For 14 crystals that contain zirconium, the table reports the minimum direct gaps, computed at the r2SCAN level in VASP 6.6.1. All calculations start from structures previously relaxed with PBEsol. The mean atomic mass is determined by the formula and is therefore independent of the method used.

| crystal | structure | minimum direct gap (eV) | mean atomic mass (u) |
|---|---|---|---|
| Zr2HfO6 | C2 | 5.1 | 51 |
| Zr3HfO8 | P-42m | 4.8 | 48 |
| La2Zr2O7 | Fd-3m | 4.5 | 52 |
| Sr2ZrHfO6 | P4mm | 4.4 | 54 |
| ZrHfO4 | Cmmm | 4.2 | 56 |
| PbZrO3 | Amm2 | 3.4 | 69 |
| CaZr2SnO6 | P4/mmm | 3.1 | 44 |
| Sr2ZrTiO6 | P4mm | 3.1 | 41 |
| SrCaZrTiO6 | F-43m | 2.9 | 36 |
| ZrHfPb2O6 | P4/mmm | 2.9 | 78 |
| ZrHfGe2O6 | Pmm2 | 2.1 | 51 |
| Zr3HfS8 | Amm2 | 1.2 | 59 |
| ZrHf3Se8 | P-42m | 0.8 | 105 |
| ZrTiS4 | P-4m2 | 0.6 | 45 |

No systematic connection between the minimum direct gap and the mean atomic mass is apparent in these data. Of the crystals listed, Zr2HfO6 has the largest minimum direct gap (5.1 eV) and ZrTiS4 the smallest (0.6 eV). The 11 crystals that contain oxygen have a mean minimum direct gap of 3.7 eV, compared with 0.9 eV for the others.